**Computed values of band gap and onset of strong absorption for crystals that contain magnesium**

The table lists the band gap and onset of strong absorption of 7 crystals that contain magnesium, calculated with WC in Elk 10.4.9. These calculations used structures relaxed in advance with HSE06.

```
crystal            band gap (eV)  onset of absorption above 10 per μm (eV)
MgSiAs2 (I-42d)             1.12                                      2.16
Mg2SiSnAs4 (I-4)            1.02                                      1.81
Mg3ZnSe2S2 (Cmm2)           2.24                                      3.46
MgP4 (P2_1/c)               0.44                                      2.10
Mg3ZnS4 (P-43m)             2.79                                      3.81
MgO (rock salt)             4.76                                      5.48
Mg2ZnAs2 (P3m1)             0.45                                      1.75
```

The onset of strong absorption is highest for MgO, at 5.48 eV, and lowest for Mg2ZnAs2, at 1.75 eV. A larger band gap tends to accompany a higher onset of strong absorption, though not in every case. Mg2SiSnAs4 departs from this tendency: its band gap is larger than that of MgP4 (1.02 eV against 0.44 eV), yet its onset of strong absorption is lower (1.81 eV against 2.10 eV). The 3 crystals that contain arsenic have a mean onset of strong absorption of 1.91 eV, the others a mean of 3.71 eV. WC generally underestimates band gaps relative to experiment.